Computed maximum atomic spin moments across crystals of two elements

What follows is a table of maximum atomic spin moments for 10 crystals of two elements, computed with rSCAN in VASP. For the structures themselves, a prior relaxation with PBEsol was used. Keep in mind that the mean atomic mass is simply worked out from the formula.

\begin{tabular}{lrr}
\hline
crystal & max. spin moment of an atom (μB) & mean atomic mass (u) \\
\hline
Ni3Ag (Cu3Au type) & 0.56 & 71.0 \\
Ni3Pt2 (C2/m) & 0.82 & 113.2 \\
V2O3 (R-3c) & 1.23 & 30.0 \\
FeNi3 (Cu3Au type) & 3.14 & 58.0 \\
GdNi5 (P6/mmm) & 6.74 & 75.1 \\
Fe3O4 (Fd-3m) & 3.78 & 33.1 \\
GdB6 (Pm-3m) & 6.69 & 31.7 \\
CoCu (C2) & 1.83 & 61.2 \\
Ru3O4 (Fd-3m) & 1.09 & 52.5 \\
MnPd (P4/mmm) & 4.02 & 80.7 \\
\hline
\end{tabular}

The largest maximum atomic spin moment in the table belongs to GdNi5 at 6.74 μB, and the smallest to Ni3Ag at 0.56 μB. There's no obvious connection between maximum atomic spin moment and mean atomic mass in these numbers. GdNi5 and GdB6 have nearly the same maximum atomic spin moment (6.74 μB and 6.69 μB), yet their mean atomic mass differs clearly, 75.1 u against 31.7 u.